# Crystals of space group Fm-3m, band gap, density and volume per atom from calculation

The table lists the band gap, density and volume per atom of 8 crystals of space group Fm-3m, calculated with WC in SIESTA.

```
crystal    band gap (eV)  density (g/cm³)  volume per atom (Å³)
In3Au               0.00              9.8                  23.0
AlCu3               0.00              7.5                  12.0
Ba2TiSnO6           2.66              6.6                  13.5
Cs2SnI6             0.00              5.2                  40.9
Rb2PtCl6            1.67              4.0                  26.6
Rb3SbBr6            2.77              3.5                  40.7
Na2SnCl6            1.79              2.8                  25.3
K3GaCl6             3.36              2.3                  28.6
```

For the subset of 3 crystals that contain chlorine, the mean band gap is 2.27 eV. For the remaining crystals it is 1.09 eV. In most cases the band gap is smaller where the density is higher. Compared with Rb2PtCl6, Ba2TiSnO6 has a higher density (6.6 g/cm³ against 4.0 g/cm³), while its band gap is larger (2.66 eV against 1.67 eV).

Band gaps calculated with WC are typically smaller than measured values.